We calculate gap between filled and empty levels and substitution energy for 10 vanadium-doped crystals that contain oxygen with PBEsol, running the unnamed code, and list the results below.

| crystal | crystal structure | defect | gap between filled and empty levels (eV) | substitution energy (eV) |
|---|---|---|---|---|
| TaNbO5 | P1 | V-doped, cell of 42 atoms | 2.464 | 1.6 |
| Ta2O5 | Cmmm | V-doped, cell of 28 atoms | 1.681 | 2.4 |
| LiNbO2 | P6_3/mmc | V-doped, cell of 32 atoms | 1.365 | 0.3 |
| SrSO3 | P2_1/m | V-doped, cell of 30 atoms | 0.997 | -1.0 |
| NbBr2O | – | V-doped, sheet, cell of 32 atoms | 0.774 | 0.8 |
| HfSn3O8 | C222 | V-doped, cell of 48 atoms | 0.119 | -1.5 |
| MgMoO4 | C2/m | V-doped, cell of 24 atoms | 0.045 | 1.0 |
| Na2MoO4 | spinel | V-doped, cell of 56 atoms | 0.000 | 1.4 |
| BaSrTi2O6 | R3m | V-doped, cell of 40 atoms | 0.000 | 2.3 |
| TiZnO3 | R3c | V-doped, cell of 40 atoms | 0.000 | 2.6 |

We find no clear link between the substitution energy and the gap between filled and empty levels for these crystals. For the substitution energy, V-doped TiZnO3 leads the table with 2.6 eV, and V-doped HfSn3O8 comes last with -1.5 eV. All defects here are neutral. Their energies assume that atoms are exchanged with the pure elements.